**Point defects in crystals that contain oxygen: change in volume per atom and density of states near the Fermi level**

VASP 6.6.1 calculations with PBEsol gave the change in volume per atom and density of states near the Fermi level of the 6 point defects in crystals that contain oxygen in the table.

```
crystal	crystal structure	defect	change in volume (%)	DOS within 0.4 eV of the Fermi level (states/eV per atom)
InSnO4	I-4m2	Ge-doped, cell of 30 atoms	-2.5	1.0
LaFeO3	R-3c	12.5% Cd	-1.0	0.5
Na2Ti2Sb2O	I4/mmm	10% Mg	-0.6	0.5
Ti3WO8	Cmmm	Hf-doped, cell of 24 atoms	2.2	0.4
Ti2CO	R-3m	F-doped, cell of 28 atoms	1.3	0.4
LiInO	P4/mmm	12.5% Co	1.2	0.3
```

Crystals with a higher density of states near the Fermi level tend to have a smaller change in volume per atom. The tendency fails for Hf-doped Ti3WO8 compared with LiInO with 12.5% Co. Its density of states near the Fermi level is higher (0.4 states/eV per atom against 0.3 states/eV per atom), but its change in volume per atom is larger (2.2 % against 1.2 %).